Films that contain boron: calculated density of states near the Fermi level and work function

The following table summarises density of states near the Fermi level and work function for 9 films that contain boron. The values were computed in VASP 6.6.1 at the PBEsol level.

```
crystal            crystal structure                     film  DOS within 0.2 eV of the Fermi level (states/eV per atom)  work function (eV)
HfTiB2(100)                   Pmn2_1                    7.8 Å                                                        0.6                 3.8
Sc3Zr2B10(11-20)                   –   8 Å, Zr at the surface                                                        0.5                 3.9
AlMoB(001)                      Cmcm                    7.7 Å                                                        0.5                 4.4
B4SbAs3(110)                       –  14 Å, Sb at the surface                                                        0.1                 4.4
Fe4B3(001)                      C2/c                    3.7 Å                                                        0.8                 4.6
Zr3Co2PtB3C3(100)                  –  10 Å, Pt at the surface                                                        0.4                 4.6
TiB2(11-20)                   P6/mmm                    9.1 Å                                                        0.5                 4.6
MnFe2Ni3B6(010)                    –   9 Å, Mn at the surface                                                        0.4                 5.1
FeCo2NiB4(010)                     –   8 Å, Ni at the surface                                                        0.7                 5.2
```

Values of the work function range from 3.8 eV for HfTiB2(100) to 5.2 eV for FeCo2NiB4(010). No clear relation between the work function and the density of states near the Fermi level is found in this table. If the table is divided, the 3 crystals that contain iron give a mean work function of 5.0 eV, and the others give 4.3 eV.